Results on volume per atom and isotopically pure lattice thermal conductivity at 300 K for crystals of space group I-4m2

This report covers 6 crystals of space group I-4m2. Their volume per atom and isotopically pure lattice thermal conductivity at 300 K were obtained from PBEsol calculations carried out in VASP and are given in the following table. The column for mean atomic mass requires no calculation, since it is determined by the formula.

| crystal | volume per atom (Å³) | mean atomic mass (u) | lattice thermal conductivity at 300 K, single isotopes (W/(m K)) |
|---|---|---|---|
| Ga2InAsP2 | 22.66 | 65 | 31 |
| Ga3P2N | 16.83 | 48 | 29 |
| Al2InSbP2 | 24.80 | 59 | 24 |
| MgZn4Te5 | 29.01 | 92 | 11 |
| Ga5In3Sb8 | 30.84 | 104 | 11 |
| In3P2N | 21.67 | 70 | 23 |

At the upper end of the range, Ga5In3Sb8 reaches a volume per atom of 30.84 Å³. At the lower end stands Ga3P2N, with 16.83 Å³. The table shows a tendency for mean atomic mass and volume per atom to increase together, though not without exceptions. One departure from the trend concerns In3P2N and Al2InSbP2. With a mean atomic mass of 70 u, In3P2N lies above Al2InSbP2 at 59 u, but its volume per atom, 21.67 Å³, is smaller than that of Al2InSbP2, 24.80 Å³.